Formation energy and elastic constant C11 computed for crystals of space group P-6m2

UPET 0.3.1 was used to calculate the formation energy and elastic constant C11 of 9 crystals of space group P-6m2 with PET-OMat-S, and the results were entered in the table.

| crystal | formation energy (eV/atom) | C11 (GPa) |
|---|---|---|
| Mn3Pd | 0.0629 | 135.89 |
| Ga6CoCu | -0.0141 | 53.56 |
| Mn2In2N3Cl3 | -0.1524 | 114.70 |
| Al6CoCu | -0.1670 | 131.93 |
| HfTaAl3C4 | -0.4260 | 397.47 |
| NaYNi4Si2 | -0.4431 | 184.15 |
| Al6CoPt | -0.4563 | 166.63 |
| HfTiAl3C4 | -0.4809 | 389.08 |
| TaZnN2 | -0.4881 | 452.88 |

A higher formation energy mostly went together with a lower elastic constant C11. Not every crystal followed this tendency. Mn3Pd, with a formation energy of 0.0629 eV/atom, had a higher formation energy than Mn2In2N3Cl3 (-0.1524 eV/atom), yet its elastic constant C11 of 135.89 GPa was higher than the 114.70 GPa of Mn2In2N3Cl3.

HfTaAl3C4 and Al6CoPt likewise did not follow the tendency: with -0.4260 eV/atom against -0.4563 eV/atom, HfTaAl3C4 had the higher formation energy, while its elastic constant C11 was higher, at 397.47 GPa against 166.63 GPa for Al6CoPt. TaZnN2 showed the highest elastic constant C11 in the table (452.88 GPa), while the lowest elastic constant C11, 53.56 GPa, was found for Ga6CoCu. Divided into the 3 crystals that contain cobalt and the remaining ones, the table gave mean values of elastic constant C11 of 117.37 GPa and 279.03 GPa.